# Computed values for crystals that contain nickel: Fermi velocity and density of states near the Fermi level

The table summarizes RPBE results from GPAW for the Fermi velocity and density of states near the Fermi level of 9 crystals that contain nickel. The crystal structures had been relaxed beforehand with PBEsol. Note on the columns: the mean atomic mass is derived from the formula, not from the calculations.

| crystal | mean Fermi velocity (×10⁵ m/s) | mean atomic mass (u) | DOS within 0.2 eV of the Fermi level (states/eV per atom) |
|---|---|---|---|
| NaNiO2 (R-3m) | 1.3 | 28.4 | 0.538 |
| NiSi2 (fluorite) | 6.5 | 38.3 | 0.294 |
| AlNi (R-3m) | 6.4 | 42.8 | 0.395 |
| Al2NiRu (P4/mmm) | 5.3 | 53.4 | 0.349 |
| NiGe (NiAs type) | 6.9 | 65.7 | 0.467 |
| MnCoNiPd (Pmm2) | 3.0 | 69.7 | 0.756 |
| NiPtS2 (P-3m1) | 3.3 | 79.5 | 0.612 |
| TiNiPtRu (P4mm) | 2.1 | 100.7 | 1.068 |
| CoNiPdPt (Pmmm) | 2.8 | 104.8 | 1.314 |

Among these crystals, NiGe has the highest Fermi velocity at 6.9 ×10⁵ m/s, while NaNiO2 has the lowest at 1.3 ×10⁵ m/s. Looking down the table, the crystals with a higher density of states near the Fermi level mostly show a lower Fermi velocity.

Not every crystal follows this pattern. Compare NiGe and Al2NiRu, whose density of states near the Fermi level values are 0.467 states/eV per atom and 0.349 states/eV per atom, respectively. Although the density of states near the Fermi level of NiGe is higher, its Fermi velocity (6.9 ×10⁵ m/s) is higher than that of Al2NiRu (5.3 ×10⁵ m/s). Splitting the table helps here: the 3 crystals that contain platinum average 2.7 ×10⁵ m/s in Fermi velocity, the remaining ones 4.9 ×10⁵ m/s.